**Calculated Young's modulus and mean nearest-neighbour distance of crystals that contain nickel**

For each of 16 crystals that contain nickel, Young's modulus and mean nearest-neighbour distance are given. These were obtained with EAM, run in LAMMPS.

| crystal | structure | Young's modulus (GPa) | mean nearest-neighbour distance (Å) |
|---|---|---|---|
| Fe14CoNi | Cmmm | 197 | 2.474 |
| AlCoNi | P3m1 | 185 | 2.480 |
| Fe2Co2NiPt | P4mm | 184 | 2.441 |
| Fe2Ni9Pd | Cmmm | 179 | 2.486 |
| Ni4Pd | Immm | 162 | 2.486 |
| Fe7Co4Ni3 | P4mm | 151 | 2.458 |
| Co2NiCuPt2 | Pmm2 | 149 | 2.536 |
| NiCu7 | Cmmm | 144 | 2.541 |
| Ni2PdPt2 | Imm2 | 143 | 2.550 |
| Ta8Ni3Pt | I4/m | 141 | 2.560 |
| Fe2CoNi2Pt3 | Cmmm | 137 | 2.545 |
| NiPd | Fd-3m | 133 | 2.653 |
| Fe3Co3NiPd2 | P31m | 130 | 2.528 |
| Ni3Au2Pd2Pt | Fmm2 | 120 | 2.669 |
| Ni3Ag2 | R-3m | 102 | 2.574 |
| Al5Ni | P2/m | 98 | 2.631 |

At 197 GPa, the Young's modulus of Fe14CoNi is the highest in the table. The lowest is that of Al5Ni, at 98 GPa. A higher Young's modulus mostly goes with a smaller mean nearest-neighbour distance here. Compare Ni2PdPt2 (Young's modulus 143 GPa, mean nearest-neighbour distance 2.550 Å) with Fe3Co3NiPd2 (Young's modulus 130 GPa, mean nearest-neighbour distance 2.528 Å). Ni2PdPt2 has the higher Young's modulus, yet the larger mean nearest-neighbour distance. The tendency is also broken by Fe14CoNi and Fe2Co2NiPt. The Young's modulus of Fe14CoNi is higher than that of Fe2Co2NiPt (197 GPa compared with 184 GPa), yet Fe14CoNi shows a larger mean nearest-neighbour distance (2.474 Å compared with 2.441 Å). The 7 crystals that contain cobalt have a mean Young's modulus of 162 GPa, the others a mean of 136 GPa.